Effective electron mass and band gap of crystals that contain tungsten

The table lists effective electron mass and band gap for 6 crystals that contain tungsten. We compute every value with LAK, running VASP. The structures we start from come out of an earlier relaxation with r2SCAN, not with the method used here.

```
crystal   structure  electron mass (mₑ)  band gap (eV)
Zn2CdWO6       Imm2                0.44            1.6
ZrWO5          I4mm                0.49            1.9
HfWO5          I4mm                0.50            2.0
Mg2CdWO6       Imm2                0.51            2.1
WSiSn2O8        R3m                0.72            2.3
HfWO5        Pmn2_1                0.80            1.3
```

Of all these crystals, Zn2CdWO6 shows the smallest effective electron mass at 0.44 mₑ, while HfWO5 (Pmn2_1) reaches 0.80 mₑ, the largest effective electron mass here. Effective electron mass goes up and down with no clear relation to band gap in these crystals.